The table lists 9 crystals that contain oxygen. For each, it gives the refractive index and elastic constant C12. All values were calculated with PBEsol in VASP.

| crystal | structure | long-wavelength refractive index | C12 (GPa) |
|---|---|---|---|
| TlNO3 | R3m | 1.807 | 20.9 |
| Lu2Si2O7 | Fd-3m | 2.029 | 138.7 |
| AlInO3 | R32 | 2.032 | 169.9 |
| ScNbSiGeO8 | I-4m2 | 2.206 | 88.1 |
| MgSiO3 | R32 | 1.806 | 150.0 |
| K2TaNbO6 | P4/mmm | 2.448 | 159.5 |
| Sr3LiAsO6 | R-3c | 1.952 | 82.3 |
| Sr2TiO4 | I4/mmm | 2.248 | 67.0 |
| HfO2 | rutile | 2.173 | 201.8 |

In this set, the elastic constant C12 does not follow the refractive index in any clear way. TlNO3 and MgSiO3 are close in refractive index, with 1.807 and 1.806. They differ clearly in elastic constant C12. The values are 20.9 GPa and 150.0 GPa.